How crystals of space group Cm differ in formation energy, Debye temperature and shear modulus

For 13 crystals of space group Cm, the formation energy, Debye temperature and shear modulus shown below come from calculations with MACE-MPA-0, run in MACE.

| crystal | formation energy (eV/atom) | elastic Debye temperature (K) | shear modulus (GPa) |
|---|---|---|---|
| AlGa4InN6 | -0.568 | 580.40 | 93.7 |
| ZrTaNb2N4 | -1.094 | 567.88 | 137.9 |
| MnCo2Ni4PtB8 | -0.231 | 526.17 | 87.5 |
| YAlGaN3 | -1.162 | 518.08 | 64.8 |
| HfGe2SnO8 | -2.198 | 442.06 | 59.7 |
| Y2ScAlO6 | -3.413 | 433.11 | 40.3 |
| Ta4Nb2O15 | -2.865 | 365.12 | 46.0 |
| BaSrAl7Ga | -0.273 | 334.74 | 28.9 |
| Al12BiSb4AsP6 | -0.329 | 324.05 | 28.9 |
| Zr2Ti2SeS7 | -1.349 | 311.54 | 25.3 |
| Zn4Cd2Te2SeS3 | -0.580 | 218.43 | 18.4 |
| GaCd2CuTe4 | -0.360 | 169.55 | 14.6 |
| Zn2Cd2HgTe5 | -0.423 | 165.66 | 15.1 |

As a rule, shear modulus and Debye temperature rise together in this table. Not every pair fits. With a shear modulus of 137.9 GPa, ZrTaNb2N4 is ahead of AlGa4InN6 at 93.7 GPa, but its Debye temperature of 567.88 K is lower than the 580.40 K of AlGa4InN6. Looking at shear modulus alone, ZrTaNb2N4 leads with 137.9 GPa, and GaCd2CuTe4 trails with 14.6 GPa. Among the 3 crystals that contain nitrogen, the mean shear modulus is 98.8 GPa. For all the others it is 36.5 GPa.